Computed work function and density of states near the Fermi level of films that contain germanium

Here 6 films that contain germanium appear with their work function and density of states near the Fermi level, each computed with optB88-vdW using CP2K. The calculations start from structures already relaxed with r2SCAN.

| crystal | crystal structure | film | work function (eV) | DOS within 0.2 eV of the Fermi level (states/eV per atom) |
|---|---|---|---|---|
| Pd6Si2Ge(10-10) | P-62m | 17.0 Å | 4.7 | 0.222 |
| NbWSi2Ge2(100) | C2/m | 16.3 Å | 4.4 | 0.455 |
| TiPdGe(10-10) | P-62m | 7.6 Å | 4.4 | 0.814 |
| WSiGe(100) | I4mm | 6.5 Å | 4.9 | 0.740 |
| SrPd2Ge2(100) | I4/mmm | 6.6 Å | 3.8 | 0.538 |
| PtGe(001) | Pnma | 6.1 Å | 4.8 | 0.507 |

The work function and the density of states near the Fermi level show no clear relation in this table. The density of states near the Fermi level ranges from 0.222 states/eV per atom for Pd6Si2Ge(10-10) to 0.814 states/eV per atom for TiPdGe(10-10).